Calculations with RPBE in VASP 6.6.1 provide the lattice parameter a and density of the 10 crystals with the rock-salt structure gathered in the table below. The mean atomic mass in the table is not a result of the calculations but follows directly from the chemical formula.

| crystal | a (Å) | mean atomic mass (u) | density (g/cm³) |
|---|---|---|---|
| MgO | 4.29 | 20.15 | 3.40 |
| AlN | 4.09 | 20.49 | 3.98 |
| CaO | 4.90 | 28.04 | 3.17 |
| CuO | 4.29 | 39.77 | 6.68 |
| GaN | 4.30 | 41.87 | 6.97 |
| SrO | 5.27 | 51.81 | 4.71 |
| NaI | 6.71 | 74.95 | 3.30 |
| BaO | 5.68 | 76.66 | 5.56 |
| TiTe | 5.71 | 87.73 | 6.27 |
| PbSe | 6.30 | 143.09 | 7.62 |

The mean atomic mass broadly follows the lattice parameter a, so that crystals whose lattice parameter a is larger tend to have a mean atomic mass that is higher too. A departure from this tendency is seen for NaI and TiTe. Of the two, NaI has the larger lattice parameter a, 6.71 Å compared with 5.71 Å, whereas its mean atomic mass, 74.95 u, is lower than the 87.73 u of TiTe. Among these crystals the lattice parameter a is largest for NaI, at 6.71 Å, and smallest for AlN, at 4.09 Å.